Table of band gap and lattice parameter a: crystals of space group P-43m that contain sulfur

For 9 crystals of space group P-43m that contain sulfur we have calculated the band gap and lattice parameter a with SCAN, and the runs were done in GPAW 26.7.0. The results are tabulated below.

| crystal | band gap (eV) | a (Å) |
|---|---|---|
| Be4SeS3 | 3.13 | 4.94 |
| Zn4SeS3 | 2.38 | 5.44 |
| Mg3CdS4 | 3.26 | 5.70 |
| ZnCd3S4 | 1.67 | 5.73 |
| MgCd3S4 | 2.05 | 5.80 |
| Mg4Se3S | 3.39 | 5.87 |
| Cd4SeS3 | 1.29 | 5.92 |
| NbAg3S4 | 1.86 | 6.02 |
| Li3NbS4 | 3.13 | 6.05 |

Lattice parameter a runs from 4.94 Å for Be4SeS3 up to 6.05 Å for Li3NbS4. Sorting by band gap does not bring the lattice parameter a into any recognisable order here. Splitting the table, the 4 crystals that contain selenium average 5.54 Å in lattice parameter a, and the rest average 5.86 Å.